# Calculated values of densities of states near the Fermi level across crystals that contain yttrium

Using r2SCAN as implemented in VASP, we computed the densities of states near the Fermi level of 14 crystals that contain yttrium. The table below summarizes these values. The crystal structures used here had been relaxed beforehand with a different method, PBEsol. The column for mean atomic mass is derived from each formula and does not depend on the calculations.

```
crystal,structure,DOS within 0.2 eV of the Fermi level (states/eV per atom),mean atomic mass (u)
YAl2Ru3,P6/mmm,1.08,74.35
YGaTl,P-62m,0.58,121.00
Y2Pd2Pb,P4/mbm,0.50,119.57
YCu5,P6/mmm,0.48,67.77
LaYTi2O6,P4/mmm,0.39,41.95
YTiO3,cubic perovskite,0.37,36.95
LuYAu2Bi4,P4mm,0.37,186.72
YVO3,P6_3/mmc,0.30,37.57
YGa3B3,R3m,0.25,47.21
YNiSi3,Cmmm,0.25,46.37
Y3Si2I,P-3m1,0.24,74.96
YGaTe2H2,Pmm2,0.19,69.31
YAg2Te2F,Cmmm,0.18,96.47
Y2CuO4,I4/mmm,0.10,43.62
```

The density of states near the Fermi level ranges from 0.10 states/eV per atom for Y2CuO4 up to 1.08 states/eV per atom for YAl2Ru3. Across these crystals, knowing the density of states near the Fermi level says little about the mean atomic mass.